**The mean nearest-neighbour distance and density of crystals of space group Pmmn**

This table collects calculated values of mean nearest-neighbour distance and density for 15 crystals of space group Pmmn. The calculations used PBE as implemented in VASP. The column of mean atomic masses is taken from the formulas rather than computed.

```
crystal   mean nearest-neighbour distance (Å)  density (g/cm³)  mean atomic mass (u)
Au3Pd                                  2.8570           16.778                   174
PdRh                                   2.6890           11.858                   105
TaNbC2                                 2.2291           10.989                    74
Pd4SiGe                                2.4965            9.771                    88
Nb3CN2                                 2.1972            8.040                    53
PdSi                                   2.5139            7.723                    67
CdPbTeS                                2.8979            7.152                   120
ZrTiN2                                 2.1853            6.369                    42
Sn2SeS                                 2.9352            5.502                    87
InBN2                                  1.6177            5.306                    38
Al2Ru                                  2.5375            5.116                    52
InBO3                                  1.5033            5.012                    35
Ge2SeS                                 2.5685            4.718                    64
Nb2O5                                  1.8638            4.408                    38
RbNa2BO3                               1.8858            3.154                    27
```

- The mean nearest-neighbour distance and the mean atomic mass mostly rise together in this table.
- Al2Ru and TaNbC2 form an exception. The mean nearest-neighbour distance of Al2Ru (2.5375 Å) is larger than that of TaNbC2 (2.2291 Å). Even so, the mean atomic mass of Al2Ru (52 u) is lower than that of TaNbC2 (74 u).
- The mean nearest-neighbour distance is largest for Sn2SeS (2.9352 Å). It is smallest for InBO3 (1.5033 Å).